**The Debye temperature, elastic constant C44, formation energy and heat capacity at 300 K of crystals of three elements**

For 13 crystals of three elements, the Debye temperature, elastic constant C44, formation energy and heat capacity at 300 K come from calculations with PET-OMAD-S in UPET. The table collects them.

```
crystal                elastic Debye temperature (K)  C44 (GPa)  formation energy (eV/atom)  isobaric heat capacity at 300 K (J/(K·mol of atoms))
In2AsP (P3m1)                                  253.2         24                       -0.19                                                    23
HfMoC2 (P-3m1)                                 549.8        148                       -0.17                                                    20
ZnSnP2 (I-42d)                                 330.1         48                       -0.18                                                    22
MgZnSn (half-Heusler)                          241.2         25                       -0.13                                                    25
MgHgS2 (P-4m2)                                 207.8         24                       -0.80                                                    23
Cd2TeSe (I-42d)                                162.7         20                       -0.46                                                    24
TaSiAs (P4/nmm)                                406.9         99                       -0.59                                                    23
Ti3InN4 (Pm-3m)                                706.4        124                       -1.20                                                    19
ScAlN2 (P3m1)                                  636.8         69                       -1.55                                                    17
Al4AsP3 (R3m)                                  466.8         36                       -0.53                                                    21
ZrTiC2 (P4/mmm)                                724.5        115                       -0.83                                                    19
ZnBeS2 (P3m1)                                  472.3         40                       -0.92                                                    21
TiSnS4 (I-4)                                   184.8         13                       -0.67                                                    23
```

- MgZnSn has the highest heat capacity at 300 K in the table, 25 J/(K·mol of atoms). ScAlN2 has the lowest, 17 J/(K·mol of atoms).
- The Debye temperature and the heat capacity at 300 K tend to move in opposite directions. A higher Debye temperature usually comes with a lower heat capacity at 300 K.
- An exception to the trend: MgZnSn has a higher Debye temperature than TiSnS4 (241.2 K against 184.8 K), but a higher heat capacity at 300 K (25 J/(K·mol of atoms) against 23 J/(K·mol of atoms)).